# Crystals of space group Pm that contain sulfur: calculated minimum direct gaps

The following table gives calculated values of minimum direct gaps for 12 crystals of space group Pm that contain sulfur. The calculations were carried out in GPAW 26.7.0 at the HSE06@PBE level. The structures used here were not relaxed in the present calculations but had previously been relaxed with r2SCAN. The column giving the mean atomic mass is determined by the formula of each crystal rather than by the calculations.

```
crystal      minimum direct gap (eV)  mean atomic mass (u)
ZnCd2HgS4                      1.718                  77.4
Zn2Cd2Se3S                     1.818                  78.1
Mg3Zn2Cd3S8                    2.906                  49.8
ZnCd3S4                        2.227                  66.4
Mg2Zn2Se3S                     2.812                  56.0
Zn4SeS3                        2.919                  54.6
RbAuH2S2                       2.261                  58.1
Zn2Pb2Se3S                     1.659                 101.8
ZnCdSeS                        1.837                  72.2
MgHg3S4                        1.172                  94.3
LiAuH2S2                       1.665                  45.0
MgCd3S4                        2.510                  61.2
```

Crystals with a higher mean atomic mass tend to have a smaller minimum direct gap, although the trend is not strict. An exception to the trend appears when MgCd3S4 is compared with LiAuH2S2. The mean atomic mass of MgCd3S4, 61.2 u, is higher than that of LiAuH2S2, 45.0 u, and still its minimum direct gap is larger, 2.510 eV against 1.665 eV. The minimum direct gap of Zn4SeS3, 2.919 eV, is the largest in the set, whereas that of MgHg3S4, 1.172 eV, is the smallest.